# Mean nearest-neighbour distance and effective electron mass of crystals of three elements

The table below gives the mean nearest-neighbour distance and effective electron mass of 11 crystals of three elements, calculated with r2SCAN in VASP.

| crystal | structure | mean nearest-neighbour distance (Å) | electron mass (mₑ) |
|---|---|---|---|
| Pb2TeS | Pmm2 | 2.9866 | 0.22 |
| Cs4TeSe5 | Cm | 2.9368 | 0.53 |
| Pb2SeS | P-4m2 | 2.8857 | 0.44 |
| AlTlTe2 | I4/mcm | 2.8420 | 0.38 |
| Al5GaSb6 | Cm | 2.6696 | 0.14 |
| NbFeSb | half-Heusler | 2.5648 | 0.32 |
| AlIn5P6 | Pmm2 | 2.4900 | 0.11 |
| Zn3CdO4 | R-3m | 2.1721 | 0.19 |
| B5SbAs4 | R3m | 2.0818 | 0.29 |
| SnSiO3 | cubic perovskite | 1.9911 | 0.33 |
| Si6SnC7 | R3m | 1.8930 | 0.39 |

The largest mean nearest-neighbour distance in the table belongs to Pb2TeS (2.9866 Å). The smallest mean nearest-neighbour distance belongs to Si6SnC7 (1.8930 Å). No clear relationship between the effective electron mass and the mean nearest-neighbour distance emerges from this table.